# Calculated mean nearest-neighbour distance and band gap of crystals of four elements

For 10 crystals of four elements, the mean nearest-neighbour distance and band gap given below were obtained from PBEsol calculations carried out in Quantum ESPRESSO.

| crystal | structure | mean nearest-neighbour distance (Å) | band gap (eV) |
|---|---|---|---|
| MnNiRhGe | F-43m | 2.5456 | 0.00 |
| ScAlBN3 | P3m1 | 1.7626 | 2.66 |
| Al2GaInSb4 | Pmm2 | 2.6732 | 0.44 |
| La2TiGaO6 | P4/mmm | 2.0968 | 0.00 |
| SrCa2PN | P4/mmm | 2.5670 | 0.30 |
| LiAuRh2Pb8 | P422 | 2.9045 | 0.00 |
| Y3Sc3FeSb2 | Amm2 | 2.8493 | 0.00 |
| Al4GaInSb6 | P3m1 | 2.6678 | 0.25 |
| Al2InSbN4 | Pm | 1.9612 | 0.19 |
| FeNi3Ag2O8 | R-3m | 1.9382 | 0.00 |

Among the entries, 3 crystals contain nitrogen. Their mean band gap is 1.05 eV, against 0.10 eV for the rest of the table. Neither a rising nor a falling trend of the mean nearest-neighbour distance with the band gap can be identified in these data. Calculations such as these cannot establish that every crystal listed can be made. Some of them exist only on paper.